Point defects in crystals that contain molybdenum, calculated density of states near the Fermi level and distance to the site's neighbours

Below are density of states near the Fermi level and distance to the site's neighbours of 13 point defects in crystals that contain molybdenum. All values were calculated in the unnamed code with r2SCAN.

| crystal | crystal structure | defect | DOS within 0.4 eV of the Fermi level (states/eV per atom) | mean distance to neighbours (Å) |
|---|---|---|---|---|
| Nb4WMo3 | P4/mmm | Mn-doped, cell of 32 atoms | 0.666 | 2.750 |
| Mo3Sn | Pm-3n | Ga-doped, cell of 32 atoms | 0.540 | 2.781 |
| WMo4 | C2/m | 12.5% Ta | 0.485 | 2.758 |
| Ta2WMoC4 | Amm2 | P-doped, cell of 24 atoms | 0.470 | 2.369 |
| MoAs | P6_3/mmc | W-doped, cell of 32 atoms | 0.450 | 2.557 |
| Ti3Al2Mo3C4 | P3m1 | 12.5% Sn | 0.415 | 2.928 |
| W4MoN5 | Amm2 | 25% Zr | 0.406 | 2.278 |
| NbMoN2 | P-6m2 | 6.25% C | 0.362 | 2.202 |
| K2RuMoO6 | P4/mmm | In-doped, cell of 40 atoms | 0.340 | 2.109 |
| TaWMoS6 | – | P-doped, sheet, cell of 45 atoms | 0.300 | 2.445 |
| Ta3Mo3N4 | P4mm | 5% O | 0.296 | 2.251 |
| MoP2 | Cmc2_1 | Pt-doped, cell of 36 atoms | 0.215 | 2.560 |
| Al5Mo | R-3c | Cd-doped, cell of 36 atoms | 0.204 | 2.836 |

The distance to the site's neighbours is largest for Ti3Al2Mo3C4 with 12.5% Sn (2.928 Å) and smallest for In-doped K2RuMoO6 (2.109 Å). The density of states near the Fermi level does not follow the distance to the site's neighbours in any clear way here. Although W-doped MoAs and Pt-doped MoP2 have almost equal distance to the site's neighbours (2.557 Å, 2.560 Å), the density of states near the Fermi level is 0.450 states/eV per atom for W-doped MoAs and 0.215 states/eV per atom for Pt-doped MoP2. Mean distance to the site's neighbours: 2.244 Å for the 3 crystals that contain nitrogen, 2.609 Å for the rest.